## Computed density, formation energy and volume per atom of crystals that contain silicon

This entry records density, formation energy and volume per atom of 9 crystals that contain silicon. The values were calculated with LDA, using VASP.

| crystal | structure | density (g/cm³) | formation energy (eV/atom) | volume per atom (Å³) |
|---|---|---|---|---|
| SiSnPb2O8 | Immm | 8.05 | -1.80 | 11.844 |
| CoNiSiGe | Pm | 7.56 | -0.51 | 11.993 |
| Ni2Pt2Si3Ge | Pm | 10.25 | -0.62 | 13.460 |
| HfTi3Si4 | Pmma | 6.21 | -0.59 | 14.528 |
| HfSi2 | Immm | 8.41 | -0.43 | 15.443 |
| Si7Ge7SnC | R3m | 4.33 | 0.15 | 20.032 |
| SrCuAgSi | R3m | 5.90 | -0.25 | 20.202 |
| SiGe | wurtzite | 3.97 | 0.03 | 21.068 |
| Cd3SiTe | Pmmm | 6.93 | 0.17 | 23.612 |

In volume per atom, the table spanned 11.844 Å³ (SiSnPb2O8) to 23.612 Å³ (Cd3SiTe). Where the volume per atom was larger, the formation energy was mostly higher too.

The comparison of Ni2Pt2Si3Ge with CoNiSiGe ran the other way. With 13.460 Å³ against 11.993 Å³, Ni2Pt2Si3Ge had the larger volume per atom, yet its formation energy of -0.62 eV/atom was lower than the -0.51 eV/atom of CoNiSiGe. A similar volume per atom (11.844 Å³ for SiSnPb2O8, 11.993 Å³ for CoNiSiGe) did not mean a similar formation energy, which came out as -1.80 eV/atom and -0.51 eV/atom.